## Effective hole mass, band gap and effective electron mass of crystals of space group Cm

The table covers 7 crystals of space group Cm. Their effective hole mass, band gap and effective electron mass were not measured but calculated, using r2SCAN+rVV10 as implemented in VASP. The crystal structures had been relaxed with PBE+D3(BJ) before these calculations.

```
crystal      hole mass (mₑ)  band gap (eV)  electron mass (mₑ)
GaIn5Te2Se4           0.152            0.5                 0.1
In6Se5S               0.203            0.8                 0.1
In4Se3S               0.217            0.8                 0.1
Ga2InSe2S             0.286            1.2                 0.1
MgSn5O6               0.817            0.9                 0.3
W2MoSe2S4             0.666            0.9                 0.6
TaNbV2Se10            1.385            0.3                 1.6
```

In this set, the effective electron mass did not follow the band gap in any clear way. Calculations of this kind do not show whether a crystal can be made, and some of the crystals here exist only on paper.